Calculations with r2SCAN in the unnamed code yield the gap between filled and empty levels, maximum atomic spin moment and change in volume per atom of 13 point defects in crystals that contain lutetium, which the table collects.

| crystal | crystal structure | defect | gap between filled and empty levels (eV) | max. spin moment of an atom (μB) | change in volume (%) |
|---|---|---|---|---|---|
| LaLuY2O6 | P3m1 | Mg-doped, cell of 40 atoms | 0.000 | 0.185 | -0.265 |
| LuAlGa2O6 | R3 | Zn-doped, cell of 40 atoms | 0.000 | 0.114 | 1.637 |
| LuScAl2O6 | P-3m1 | N-doped, cell of 30 atoms | 0.000 | 0.486 | 0.742 |
| LuGaO3 | P6_3cm | Ti-doped, cell of 30 atoms | 0.000 | 0.694 | -2.069 |
| LuScSi2O7 | C2 | Cl-doped, cell of 33 atoms | 0.094 | 0.447 | 5.244 |
| Lu3GaO6 | R-3 | Pb-doped, cell of 40 atoms | 0.357 | 0.160 | 3.889 |
| LuAsO4 | I4_1/amd | Mo-doped, cell of 48 atoms | 0.460 | 0.422 | 1.130 |
| SrLu2O4 | Cmcm | In-doped, cell of 28 atoms | 0.461 | 0.190 | 0.145 |
| LuVO4 | I4_1/amd | 12.5% P | 0.696 | 0.391 | 13.577 |
| La2Lu2Y2O9 | P3m1 | F-doped, cell of 45 atoms | 0.801 | 0.051 | 0.392 |
| Lu4S5O | C2 | 5% As | 0.934 | 0.392 | 0.710 |
| LuYTa2O8 | C2 | 6.25% N | 1.242 | 0.583 | 0.732 |
| Lu2TaNbO8 | P2 | N-doped, cell of 24 atoms | 1.249 | 0.535 | 0.647 |

The largest change in volume per atom in the table belongs to LuVO4 with 12.5% P, the smallest change in volume per atom to Ti-doped LuGaO3. In this table, the maximum atomic spin moment and the change in volume per atom are not related in any clear way. Similar maximum atomic spin moments, 0.391 μB and 0.392 μB, go with clearly different changes in volume per atom in LuVO4 with 12.5% P and Lu4S5O with 5% As: 13.577 % and 0.710 %.